Below, 12 point defects in crystals that contain indium are compared by their outward shift of the neighbours and maximum shift of a host atom, each calculated with PBEsol as implemented in VASP 6.6.1.

| crystal | crystal structure | defect | mean outward shift of neighbours (Å) | max. shift of a host atom (Å) |
|---|---|---|---|---|
| LuMgGa3In3 | P-4m2 | Mg-on-Ga antisite (next to 2 Ga, 6 In, 2 Lu and 2 Mg), cell of 32 atoms | 0.02 | 0.15 |
| AlIn2As3 | I-4m2 | Al vacancy, cell of 29 atoms | −0.27 | 0.28 |
| Al5InN6 | P3m1 | N vacancy (site 6 of 6), cell of 47 atoms | −0.03 | 0.35 |
| Ga3InAsP3 | P3m1 | P vacancy (next to 1 Ga and 3 In), cell of 31 atoms | −0.19 | 0.34 |
| In2SbP | R3m | Sb vacancy (site 1 of 2), cell of 31 atoms | −0.44 | 0.67 |
| Al4InSb5 | R3m | Sb vacancy (site 3 of 5), cell of 29 atoms | −0.67 | 2.83 |
| InAg9AuSn | P4mm | Au-on-Ag antisite (next to 8 Ag, 2 Au and 2 Sn), cell of 24 atoms | 0.00 | 0.02 |
| AlGaInAs3 | Pm | As-on-Ga antisite (site 2 of 2), cell of 24 atoms | 0.11 | 0.11 |
| AlIn4Sb5 | R3m | Sb vacancy (site 1 of 5), cell of 29 atoms | −0.56 | 0.82 |
| Al2InSb3 | P3m1 | In-on-Sb antisite (next to 1 Al and 3 In), cell of 24 atoms | −0.01 | 0.17 |
| Ga2In2AsP3 | R3m | In-on-As antisite, cell of 32 atoms | 0.10 | 0.27 |
| Zr4AlInN2 | P-6m2 | Al-on-In antisite, −2% biaxial strain in the (0001) plane, cell of 32 atoms | −0.01 | 0.03 |

There is a general trend for the outward shift of the neighbours to be smaller where the maximum shift of a host atom is larger. Still, there are departures from the trend, such as the In-on-As antisite in Ga2In2AsP3 and the Al-on-In antisite in Zr4AlInN2. Here the In-on-As antisite in Ga2In2AsP3 has the larger maximum shift of a host atom, at 0.27 Å against 0.03 Å, while its outward shift of the neighbours is larger, at 0.10 Å against −0.01 Å. At one end of the range sits the As-on-Ga antisite in AlGaInAs3, with an outward shift of the neighbours of 0.11 Å. At the other end is the Sb vacancy in Al4InSb5, with −0.67 Å. Taken as a group, the 4 crystals that contain antimony show a mean outward shift of the neighbours of −0.42 Å. For the remaining crystals the mean is −0.03 Å.